Calculated values of the elastic constant C12, elastic constant C11 and volume per atom are given below for 10 crystals that contain oxygen. They were obtained with MACE-MPA-0, using MACE.

```
crystal     structure  C12 (GPa)  C11 (GPa)  volume per atom (Å³)
WMoO6          P4/mmm         43      518.8                14.337
Ta3NbO8        P4/mmm        324      382.9                10.552
IrSnO4         I4_1md         54      339.8                11.936
MgCdGeSnO6         R3        126      303.7                11.322
ZrAl2PbO6      P4/mmm        133      297.2                10.551
ScAl3Cu2O8       R-3m        114      265.0                10.291
La2CoO4        I4/mmm         68      201.2                13.761
Zn3CdTe2O2      P-4m2         60       88.6                20.505
GeO2           P3_221         23       62.6                14.367
CsRbCl2O6         R3m         14       37.8                21.034
```

- At one end of the range lies Ta3NbO8, with an elastic constant C12 of 324 GPa, and at the other end lies CsRbCl2O6, with an elastic constant C12 of 14 GPa.
- The elastic constant C12 and the volume per atom are broadly related in the opposite sense, a higher elastic constant C12 usually going with a smaller volume per atom.
- An exception is provided by Ta3NbO8 and ScAl3Cu2O8. The elastic constant C12 is higher for Ta3NbO8, at 324 GPa compared with 114 GPa, yet the volume per atom of Ta3NbO8 is larger, at 10.552 Å³ compared with 10.291 Å³.